## Data set of density of states near the Fermi level and work function for films with (111) faces

Each row of the table is one of 8 films with (111) faces, and the columns give the density of states near the Fermi level and work function. All values come from calculations with r2SCAN, run in GPAW 26.7.0. Before these calculations, all structures were relaxed with a different method, PBEsol.

| crystal | crystal structure | film | DOS within 0.2 eV of the Fermi level (states/eV per atom) | work function (eV) |
|---|---|---|---|---|
| ZnAlPt6(111) | – | 9 Å, Al at the surface | 0.786 | 5.2 |
| Ir3Ru2(111) | – | 11 Å, Ru at the surface | 1.078 | 5.1 |
| Rh(111) | fcc | 10.9 Å | 1.473 | 5.1 |
| Pd(111) | fcc | 17.9 Å | 1.987 | 5.2 |
| NiAs2(111) | – | 10 Å, As at the surface | 0.420 | 4.9 |
| Zr(111) | – | 10 Å, Zr at the surface | 1.515 | 4.3 |
| ZrHf(111) | – | 10 Å, Hf at the surface | 1.501 | 4.5 |
| Ag(111) | fcc | 18.7 Å | 0.262 | 4.4 |

There is no clear connection between the density of states near the Fermi level and the work function among these crystals.